For 12 crystals of space group Immm, we calculated the density, formation energy and mean nearest-neighbour distance with vdW-DF-C09, using SIESTA. The results are collected in the table that follows. Unlike the other columns, the mean atomic mass requires no calculation of the crystal. The formula alone fixes it.

```
crystal    density (g/cm³)  formation energy (eV/atom)  mean nearest-neighbour distance (Å)  mean atomic mass (u)
HgPb2Te3              8.64                     -0.2775                               3.1232                 166.3
Ni2Pt                14.20                     -0.0550                               2.5416                 104.2
HgPb2Se3              8.66                     -0.4744                               2.9378                 142.0
YIn2N3                7.43                     -0.7956                               2.3425                  60.1
Ba3Al2In2             4.67                     -0.3869                               3.0931                  99.4
Sr2CuS2O              4.45                     -1.9035                               2.3591                  53.2
Sr2CuS3               4.02                     -1.7121                               2.5299                  55.8
HgPb2S3               8.08                     -0.5803                               2.8166                 118.5
NiAsSe                6.61                     -0.0296                               2.3954                  70.9
Ba3Al2Pb2             5.88                     -0.5373                               3.0920                 125.8
NiAsS                 5.65                     -0.1725                               2.2936                  55.2
Ni2Cu3                9.38                      0.0387                               2.4671                  61.6
```

There is a general tendency in the table for a larger mean nearest-neighbour distance to go along with a higher mean atomic mass. One exception is Ba3Al2In2. Its mean nearest-neighbour distance of 3.0931 Å is larger than the 2.9378 Å of HgPb2Se3, but its mean atomic mass, at 99.4 u, is lower than that of HgPb2Se3, at 142.0 u. The mean nearest-neighbour distance ranges from 2.2936 Å for NiAsS up to 3.1232 Å for HgPb2Te3.